# Volume per atom and formation energy across crystals that contain tin

For 9 crystals that contain tin, the volume per atom and formation energy given below were calculated at the r2SCAN+D3(BJ) level using VASP.

| crystal | volume per atom (Å³) | formation energy (eV/atom) |
|---|---|---|
| WSnSeS3 (P3m1) | 20.73 | -0.45 |
| Sn3Se5S (Cm) | 25.78 | -0.46 |
| PtSn2S6 (C2/m) | 21.60 | -0.57 |
| ZrSn3S8 (Cm) | 23.06 | -0.87 |
| Hf2Sn2Se3S5 (Pm) | 24.10 | -1.09 |
| CuSn5O6 (Pm) | 17.01 | -1.26 |
| CuSn5O6 (P4mm) | 16.55 | -1.27 |
| CdSn5O6 (P4mm) | 17.11 | -1.30 |
| MgSnO2 (P2_1/m) | 15.55 | -2.04 |

Crystals with a larger volume per atom tend to have a higher formation energy as well. Hf2Sn2Se3S5 and WSnSeS3 run against this tendency. The volume per atom of Hf2Sn2Se3S5 is larger (24.10 Å³ against 20.73 Å³), yet its formation energy is lower (-1.09 eV/atom against -0.45 eV/atom).